**Data set: effective electron masses of crystals of space group R3m**

For 15 crystals of space group R3m, we report the effective electron masses as obtained from calculations with LDA, run in SIESTA. Structural relaxation was done in a separate, earlier step with PBE+D3(BJ), and the values here were computed on the resulting structures. The mean atomic mass is included for reference and comes from the formula, not from the calculations.

```json
[
  {"crystal": "InBi3Se3S3", "mean atomic mass (u)": 107.5, "electron mass (mₑ)": 0.17},
  {"crystal": "MoTeSe", "mean atomic mass (u)": 100.8, "electron mass (mₑ)": 0.53},
  {"crystal": "WSeS", "mean atomic mass (u)": 98.3, "electron mass (mₑ)": 0.49},
  {"crystal": "ZrHfI2N2", "mean atomic mass (u)": 91.9, "electron mass (mₑ)": 0.95},
  {"crystal": "ScSbTeSe2", "mean atomic mass (u)": 90.5, "electron mass (mₑ)": 0.58},
  {"crystal": "ZnSnSe2", "mean atomic mass (u)": 85.5, "electron mass (mₑ)": 0.33},
  {"crystal": "In2SeS", "mean atomic mass (u)": 85.2, "electron mass (mₑ)": 0.08},
  {"crystal": "GaIn3Se2S2", "mean atomic mass (u)": 79.5, "electron mass (mₑ)": 0.09},
  {"crystal": "GaInSeS", "mean atomic mass (u)": 73.9, "electron mass (mₑ)": 0.10},
  {"crystal": "ScAlTeSe2", "mean atomic mass (u)": 71.5, "electron mass (mₑ)": 0.42},
  {"crystal": "MoSeS", "mean atomic mass (u)": 69.0, "electron mass (mₑ)": 0.59},
  {"crystal": "Al7GaTe4Se4", "mean atomic mass (u)": 67.8, "electron mass (mₑ)": 0.25},
  {"crystal": "GaInS2", "mean atomic mass (u)": 62.2, "electron mass (mₑ)": 0.14},
  {"crystal": "LiInPCl", "mean atomic mass (u)": 47.0, "electron mass (mₑ)": 0.44},
  {"crystal": "LiYPCl", "mean atomic mass (u)": 40.6, "electron mass (mₑ)": 0.76}
]
```

The effective electron mass is largest for ZrHfI2N2, with 0.95 mₑ, and smallest for In2SeS, with 0.08 mₑ. There is no evident connection between the mean atomic mass and the effective electron mass of the crystals listed here. The mean effective electron mass is 0.17 mₑ among the 6 crystals that contain indium and 0.54 mₑ among the rest.